SIESTA was used with WC to calculate the mean nearest-neighbour distance and maximum atomic spin moment of the 9 crystals that contain sulfur tabulated below. Mean atomic mass depends only on the formula, so it is listed as given rather than computed.

| crystal | structure | mean nearest-neighbour distance (Å) | mean atomic mass (u) | max. spin moment of an atom (μB) |
|---|---|---|---|---|
| MnCd4S5 | R3m | 2.49 | 66 | 4.6 |
| Co3Bi2S2 | C2/m | 2.31 | 94 | 0.4 |
| Rb2Co3S4 | Fmmm | 2.44 | 53 | 0.9 |
| FeHS2 | Pnnm | 1.76 | 30 | 0.7 |
| FeCu2SnS4 | Fmm2 | 2.29 | 54 | 3.2 |
| CuSO4 | F-43m | 1.56 | 27 | 0.5 |
| MnS | R-3m | 2.53 | 43 | 4.1 |
| Co3Ge2S2 | R-3m | 2.26 | 55 | 0.1 |
| Zr2HfVS8 | C222 | 2.44 | 56 | 1.2 |

Sorting the table by mean nearest-neighbour distance shows that the maximum atomic spin moment is mostly larger where the mean nearest-neighbour distance is larger, though not in every case. Co3Bi2S2 and FeHS2 go against this tendency. The mean nearest-neighbour distance of Co3Bi2S2 is larger (2.31 Å compared with 1.76 Å), but its maximum atomic spin moment, at 0.4 μB, is smaller than the 0.7 μB of FeHS2. Likewise, Rb2Co3S4 has a larger mean nearest-neighbour distance than FeCu2SnS4 (2.44 Å versus 2.29 Å), whilst its maximum atomic spin moment is smaller (0.9 μB versus 3.2 μB). The values of maximum atomic spin moment span from 0.1 μB (Co3Ge2S2) up to 4.6 μB (MnCd4S5). Averaged over the 3 entries that contain cobalt, the maximum atomic spin moment is 0.5 μB, compared with 2.4 μB for the rest.